### Table of elastic constant C11, net spin moment per atom, shear modulus and elastic constant C12, crystals of space group Fm-3m that contain oxygen

The table lists the elastic constant C11, net spin moment per atom, shear modulus and elastic constant C12 of 7 crystals of space group Fm-3m that contain oxygen. All values were calculated with PBEsol in VASP.

```json
[
  {"crystal": "NaCeTi2O6", "C11 (GPa)": 370, "net moment per atom (μB)": 0.10, "shear modulus (GPa)": 106, "C12 (GPa)": 108.8},
  {"crystal": "Ba2TiRuO6", "C11 (GPa)": 339, "net moment per atom (μB)": 0.20, "shear modulus (GPa)": 109, "C12 (GPa)": 120.3},
  {"crystal": "Ca2NiWO6", "C11 (GPa)": 292, "net moment per atom (μB)": 0.20, "shear modulus (GPa)": 74, "C12 (GPa)": 107.0},
  {"crystal": "Ba2RuSnO6", "C11 (GPa)": 309, "net moment per atom (μB)": 0.22, "shear modulus (GPa)": 95, "C12 (GPa)": 89.6},
  {"crystal": "Ba2CoWO6", "C11 (GPa)": 203, "net moment per atom (μB)": 0.30, "shear modulus (GPa)": 63, "C12 (GPa)": 122.2},
  {"crystal": "Sr2TiMnO6", "C11 (GPa)": 347, "net moment per atom (μB)": 0.30, "shear modulus (GPa)": 119, "C12 (GPa)": 110.0},
  {"crystal": "Ba2MnTeO6", "C11 (GPa)": 148, "net moment per atom (μB)": 0.50, "shear modulus (GPa)": 38, "C12 (GPa)": 125.9}
]
```

Of all entries, Ba2MnTeO6 shows the largest net spin moment per atom, 0.50 μB. At the other end is NaCeTi2O6, with 0.10 μB. A larger net spin moment per atom usually goes with a lower elastic constant C11 in this table. Sr2TiMnO6 goes against this. Its net spin moment per atom is larger than that of Ca2NiWO6 (0.30 μB against 0.20 μB). Yet its elastic constant C11 is higher (347 GPa against 292 GPa). The 3 crystals that contain titanium have a mean net spin moment per atom of 0.20 μB. The rest average 0.30 μB.